## Band gaps of crystals with the zinc-blende structure from calculation

The following table reports calculated band gaps for 11 crystals with the zinc-blende structure, obtained with WC in Elk. The structures entering the calculations were taken from an earlier relaxation with r2SCAN. The mean atomic mass is determined by the composition and is therefore not an outcome of the calculations.

```
crystal,band gap (eV),mean atomic mass (u)
PdTe,0.00,117.0
HgS,0.00,116.3
GaSb,0.00,95.7
CdSe,0.39,95.7
MgTe,2.29,76.0
SiSn,0.42,73.4
CdS,0.92,72.2
ZnS,1.97,48.7
BAs,1.10,42.9
MgS,3.28,28.2
SiC,1.28,20.0
```

Each step down the group in the series ZnS 1.97 eV, CdS 0.92 eV, HgS 0.00 eV is accompanied by a decrease in the band gap. A higher mean atomic mass is, for most of the crystals, accompanied by a smaller band gap. Comparing MgTe and BAs shows a deviation from this behaviour, since MgTe combines a higher mean atomic mass (76.0 u against 42.9 u) with a band gap that is larger (2.29 eV against 1.10 eV).